## Results for films that contain lithium: band gap and ionisation energy

All values below come from WC calculations in GPAW 26.7.0 and give the band gap and ionisation energy of 6 films that contain lithium. These calculations use structures relaxed earlier with PBE.

```
crystal         crystal structure    film  band gap (eV)  ionisation energy (eV)
LiYNCl(11-20)                 R3m   7.0 Å          1.998                   3.658
Li3PSe2S2(100)            P-42_1m  15.4 Å          1.796                   5.914
LiAlO2(001)              P4_12_12   7.9 Å          3.733                   6.300
LiTaO3(11-20)                 R3c  10.4 Å          3.399                   6.672
LiNbO3(11-20)                 R3c  10.4 Å          3.104                   6.690
Li2HfF6(11-20)              P-31m   7.5 Å          4.081                   7.355
```

Of all entries, Li2HfF6(11-20) has the highest ionisation energy, 7.355 eV, and LiYNCl(11-20) the lowest, 3.658 eV. Sorting by band gap roughly sorts by ionisation energy too: the larger the band gap, the higher the ionisation energy, on the whole. Exceptions exist, among them LiAlO2(001) and LiNbO3(11-20). The band gap of LiAlO2(001) is larger (3.733 eV versus 3.104 eV), while its ionisation energy is lower (6.300 eV versus 6.690 eV).